Calculations with rev-vdW-DF2, run in VASP 6.6.1, provide the maximum shift of a host atom, gap between filled and empty levels and defect formation energy of the 8 tellurium vacancies listed below.

```json
[
  {"crystal": "Mo4Te7Se", "crystal structure": "P3m1", "defect": "Te vacancy (site 1 of 7), cell of 35 atoms", "max. shift of a host atom (Å)": 0.29, "gap between filled and empty levels (eV)": 0.0, "defect formation energy (eV)": 2.69},
  {"crystal": "Ge2Bi2Te5", "crystal structure": "P-3m1", "defect": "Te vacancy (next to 6 Ge), cell of 35 atoms", "max. shift of a host atom (Å)": 0.16, "gap between filled and empty levels (eV)": 0.0, "defect formation energy (eV)": 2.31},
  {"crystal": "MoTeSe", "crystal structure": "Cm", "defect": "Te vacancy (site 1 of 4), cell of 23 atoms", "max. shift of a host atom (Å)": 0.16, "gap between filled and empty levels (eV)": 0.2, "defect formation energy (eV)": 2.27},
  {"crystal": "WMoTe2Se2", "crystal structure": "P3m1", "defect": "Te vacancy (site 3 of 4), cell of 35 atoms", "max. shift of a host atom (Å)": 0.25, "gap between filled and empty levels (eV)": 0.1, "defect formation energy (eV)": 2.12},
  {"crystal": "W2TeSe3", "crystal structure": "P3m1", "defect": "Te vacancy, cell of 23 atoms", "max. shift of a host atom (Å)": 0.16, "gap between filled and empty levels (eV)": 0.5, "defect formation energy (eV)": 2.03},
  {"crystal": "Ge2SbAsTe5", "crystal structure": "P3m1", "defect": "Te vacancy (next to 3 Ge and 3 Sb), cell of 35 atoms", "max. shift of a host atom (Å)": 0.22, "gap between filled and empty levels (eV)": 0.0, "defect formation energy (eV)": 1.85},
  {"crystal": "SnBiSbTe4", "crystal structure": "R3m", "defect": "Te vacancy (next to 3 Bi), cell of 27 atoms", "max. shift of a host atom (Å)": 0.17, "gap between filled and empty levels (eV)": 0.3, "defect formation energy (eV)": 1.59},
  {"crystal": "Al2Te3", "crystal structure": "R3", "defect": "Te vacancy (site 1 of 4), cell of 29 atoms", "max. shift of a host atom (Å)": 0.55, "gap between filled and empty levels (eV)": 0.7, "defect formation energy (eV)": 0.66}
]
```

A higher defect formation energy is usually accompanied by a smaller gap between filled and empty levels in this table. An exception is the Te vacancy in MoTeSe compared with the Te vacancy in Ge2SbAsTe5. Its defect formation energy is higher: 2.27 eV versus 1.85 eV. Its gap between filled and empty levels is larger: 0.2 eV versus 0.0 eV.

All defects considered are neutral, with energies given for atoms exchanged with the pure elements.